Crystals that contain oxygen: mean nearest-neighbour distance, density and net spin moment per atom

The mean nearest-neighbour distance, density and net spin moment per atom of 14 crystals that contain oxygen were obtained from SCAN calculations run in VASP 6.6.1, and the results are tabulated here. The mean atomic mass was obtained from the formula of each crystal, not from the calculations.

| crystal | structure | mean nearest-neighbour distance (Å) | mean atomic mass (u) | density (g/cm³) | net moment per atom (μB) |
|---|---|---|---|---|---|
| NiWPb2O6 | Fm-3m | 2.10 | 75.29 | 10.15 | 0.20 |
| Ba2LaIrO6 | R-3 | 2.17 | 70.18 | 7.45 | 0.20 |
| SrNiWPbO6 | F-43m | 2.10 | 63.33 | 8.58 | 0.20 |
| BaRuO3 | cubic perovskite | 2.17 | 57.28 | 7.36 | 0.41 |
| Ta2NbMoO8 | P-1 | 2.01 | 56.56 | 7.96 | 0.21 |
| Sr2HfRuO6 | P4/mmm | 2.16 | 55.08 | 7.08 | 0.20 |
| SrRuO3 | I4/mcm | 2.10 | 47.34 | 6.49 | 0.40 |
| Pr2V2O7 | Fd-3m | 2.03 | 45.06 | 6.21 | 0.55 |
| SrEuTi2O6 | Fm-3m | 2.11 | 43.13 | 6.02 | 0.70 |
| CsFeMo2O8 | P-3m1 | 1.90 | 42.39 | 3.77 | 0.42 |
| CsVMo2O8 | P-3m1 | 1.90 | 41.98 | 3.75 | 0.17 |
| NbVO4 | P-4m2 | 1.97 | 34.64 | 5.77 | 0.33 |
| LaTiAl2O6 | P-3m1 | 1.92 | 33.67 | 4.86 | 0.10 |
| LiCrO2 | C2/m | 2.02 | 22.73 | 4.35 | 0.00 |

No crystal in the table had a net spin moment per atom above that of SrEuTi2O6, which was 0.70 μB, or below that of LiCrO2, which was 0.00 μB. No clear relation between the mean nearest-neighbour distance and the net spin moment per atom was seen in this table. A pair with nearly equal mean nearest-neighbour distance was SrRuO3, at 2.10 Å, and SrEuTi2O6, at 2.11 Å. The net spin moment per atom was 0.40 μB for the first and 0.70 μB for the second.